# Crystals that contain cadmium: Debye temperature and volume per atom

In this exercise we work with 9 crystals that contain cadmium, whose Debye temperature and volume per atom were computed at the MACE-MPA-0 level in MACE.

```
crystal     structure  elastic Debye temperature (K)  volume per atom (Å³)
CdSnAs2         P-4m2                          165.4                  29.6
MgAl4CdO8       F-43m                          637.3                  10.3
MgZn2CdO4        Amm2                          325.4                  14.1
Mg2ZnCdO4      P4/mmm                          529.4                  11.0
Cd2MoSiO7          Cm                          349.6                  14.4
MgCdO2          P-4m2                          343.8                  14.5
ZnCdCu2O4      P4/mmm                          350.7                  10.8
MgCdTe2         I-42d                          163.8                  35.7
Tl2CdSe2O6       R-3m                          183.4                  17.9
```

Reading down the column, MgCdTe2 has the largest volume per atom, 35.7 Å³, and MgAl4CdO8 the smallest, 10.3 Å³. Volume per atom and Debye temperature tend to move in opposite directions here, a larger volume per atom mostly coming with a lower Debye temperature.

Mg2ZnCdO4 runs against this trend. Its volume per atom is larger than that of ZnCdCu2O4 (11.0 Å³ against 10.8 Å³), yet its Debye temperature is higher (529.4 K against 350.7 K). If only the 3 crystals that contain zinc are taken, the mean volume per atom is 12.0 Å³. Without them it is 20.4 Å³.